For 13 crystals that contain aluminium, I calculated minimum direct gap, volume per atom and density with LDA in CP2K, and the table collects them. Mean atomic masses are taken from the formulas rather than calculated.

```json
[
  {"crystal": "Al4As3P", "structure": "Pc", "mean atomic mass (u)": 45, "minimum direct gap (eV)": 1.4, "volume per atom (Å³)": 21.71, "density (g/cm³)": 3.5},
  {"crystal": "AlB2AsP2", "structure": "I-4m2", "mean atomic mass (u)": 31, "minimum direct gap (eV)": 0.6, "volume per atom (Å³)": 14.62, "density (g/cm³)": 3.5},
  {"crystal": "ScAl2N3", "structure": "P-3m1", "mean atomic mass (u)": 23, "minimum direct gap (eV)": 2.4, "volume per atom (Å³)": 10.70, "density (g/cm³)": 3.6},
  {"crystal": "Al4Sb2AsP", "structure": "R3m", "mean atomic mass (u)": 57, "minimum direct gap (eV)": 0.6, "volume per atom (Å³)": 24.63, "density (g/cm³)": 3.9},
  {"crystal": "AlGa2AsP2", "structure": "I-4m2", "mean atomic mass (u)": 51, "minimum direct gap (eV)": 1.3, "volume per atom (Å³)": 20.61, "density (g/cm³)": 4.1},
  {"crystal": "GaAl3As4", "structure": "I-42m", "mean atomic mass (u)": 56, "minimum direct gap (eV)": 1.5, "volume per atom (Å³)": 22.30, "density (g/cm³)": 4.2},
  {"crystal": "YAl2N3", "structure": "Cmc2_1", "mean atomic mass (u)": 31, "minimum direct gap (eV)": 2.3, "volume per atom (Å³)": 12.02, "density (g/cm³)": 4.3},
  {"crystal": "Al2GaSb2As", "structure": "Imm2", "mean atomic mass (u)": 74, "minimum direct gap (eV)": 0.6, "volume per atom (Å³)": 26.14, "density (g/cm³)": 4.7},
  {"crystal": "AlGa3Sb4", "structure": "P3m1", "mean atomic mass (u)": 90, "minimum direct gap (eV)": 0.2, "volume per atom (Å³)": 27.91, "density (g/cm³)": 5.4},
  {"crystal": "AlGa6Sb7", "structure": "Imm2", "mean atomic mass (u)": 93, "minimum direct gap (eV)": 0.3, "volume per atom (Å³)": 27.87, "density (g/cm³)": 5.5},
  {"crystal": "InAlN2", "structure": "Pmc2_1", "mean atomic mass (u)": 42, "minimum direct gap (eV)": 1.5, "volume per atom (Å³)": 12.49, "density (g/cm³)": 5.6},
  {"crystal": "AlBiO3", "structure": "P6_3/mmc", "mean atomic mass (u)": 57, "minimum direct gap (eV)": 1.4, "volume per atom (Å³)": 12.58, "density (g/cm³)": 7.5},
  {"crystal": "AlIn3N4", "structure": "R-3m", "mean atomic mass (u)": 53, "minimum direct gap (eV)": 1.0, "volume per atom (Å³)": 11.33, "density (g/cm³)": 7.8}
]
```

In general, a larger volume per atom goes with a smaller minimum direct gap in this table. Against the tendency, GaAl3As4 and AlIn3N4 stand the other way round in minimum direct gap: GaAl3As4 has the larger volume per atom (22.30 Å³ vs. 11.33 Å³), but a minimum direct gap of 1.5 eV, which is larger than 1.0 eV.

ScAl2N3 has the largest minimum direct gap here (2.4 eV), and AlGa3Sb4 the smallest (0.2 eV). If you take the 4 crystals that contain antimony, their minimum direct gap averages 0.4 eV, while the rest come to 1.5 eV.